## The volume per atom and density of crystals of space group Cmm2 from calculation

For 16 crystals of space group Cmm2, the volume per atom and density listed in the table are results of calculations carried out with GPAW at the r2SCAN level. The column of mean atomic masses derives from the formulas and not from the calculations.

```
crystal,volume per atom (Å³),density (g/cm³),mean atomic mass (u)
Zn3CdTe2S2,25.1,5.19,78.48
NbMo,16.7,9.38,94.43
VCu3Se2S2,20.7,4.64,57.96
Cr5W3,13.3,12.66,101.44
TiVW2O8,10.6,7.74,49.54
Ti4PdPt3Si2Sn2,18.3,8.92,98.06
TiVW2Se8,21.8,6.98,91.52
Al3GaSb2As2,26.0,4.35,68.00
TaCu3Se2S2,21.9,5.63,74.21
YNb5VSn6,20.9,8.05,101.28
NbCu3Se2S2,21.8,4.82,63.20
IrW2MoO8,11.0,9.82,65.32
Ga2In2SbP3,25.0,4.84,72.97
W3Mo5,15.8,13.54,128.91
Si5Sn2Pb,25.6,4.75,73.13
TiIrW2O8,10.9,9.32,61.31
```

The volume per atom spans the range from 10.6 Å³ for TiVW2O8 to 26.0 Å³ for Al3GaSb2As2. The data suggest that the density is generally lower in crystals whose volume per atom is larger. One pair that goes against it is Zn3CdTe2S2 and VCu3Se2S2. Although Zn3CdTe2S2 has the larger volume per atom, 25.1 Å³ compared with 20.7 Å³, its density of 5.19 g/cm³ is higher than the 4.64 g/cm³ of VCu3Se2S2. That Zn3CdTe2S2 is denser than VCu3Se2S2 even though its volume per atom is larger is due to the mass of its atoms, which averages 78.48 u against 57.96 u for VCu3Se2S2. Likewise, NbMo has a larger volume per atom than TiVW2O8, with 16.7 Å³ against 10.6 Å³, but its density of 9.38 g/cm³ is nonetheless higher than that of TiVW2O8, which is 7.74 g/cm³. Since density is the mean atomic mass divided by the volume per atom, the greater density of NbMo relative to TiVW2O8 despite its larger volume per atom is accounted for by its heavier atoms, with an average mass of 94.43 u against 49.54 u. Those 3 crystals in the table that contain oxygen show a mean volume per atom of 10.8 Å³, the rest one of 21.0 Å³.

Whether all of these crystals can be made is not something calculations of this kind can settle, and some of them exist only on paper.